For 13 crystals that contain calcium I calculated the band gap and net spin moment per atom with HSE06 in VASP 6.6.1. The results are in the table that follows. Before these calculations, all structures had been relaxed with r2SCAN. The mean atomic mass in the table is not a calculated result. It follows directly from the chemical formula.

```
crystal             mean atomic mass (u)  band gap (eV)  net moment per atom (μB)
CaFeClO2 (C2/m)                       33           2.83                     1.000
CaCr4CoO8 (F-43m)                     31           4.20                     1.071
CaMnO3 (Pnma)                         29           1.72                     0.600
CaRu2PbO6 (I-42m)                     55           0.00                     0.400
Ca2Fe2BrClO4 (Cm)                     37           2.82                     1.000
CaRuO3 (Pnma)                         38           0.00                     0.400
CaFeSbF (P4/nmm)                      59           0.00                     0.734
CaMnO2 (Pmmm)                         32           2.78                     1.250
SrCaZrVO6 (F-43m)                     37           0.00                     0.100
BaCaRu2O6 (I-42m)                     48           0.00                     0.400
SrCaRu2O6 (P4/mmm)                    43           0.00                     0.444
CaNi4O8 (R-3m)                        31           1.46                     0.154
SrCaRu2O6 (I-42m)                     43           0.00                     0.400
```

- Of all entries, CaMnO2 shows the largest net spin moment per atom (1.250 μB), while SrCaZrVO6 shows the smallest net spin moment per atom (0.100 μB).
- Sorting the table by band gap puts most crystals in a similar order by net spin moment per atom, so a larger band gap usually means a larger net spin moment per atom.
- An example against the trend: CaNi4O8 has a larger band gap than CaFeSbF, 1.46 eV compared with 0.00 eV, and still a smaller net spin moment per atom, 0.154 μB compared with 0.734 μB.
- CaFeClO2 and CaMnO2 do not follow the tendency either. With 2.83 eV against 2.78 eV, CaFeClO2 has the larger band gap, but its net spin moment per atom is smaller, at 1.000 μB compared with 1.250 μB for CaMnO2.
- Crystals that contain iron (3 of them) average 0.911 μB in net spin moment per atom, while the remaining ones average 0.522 μB.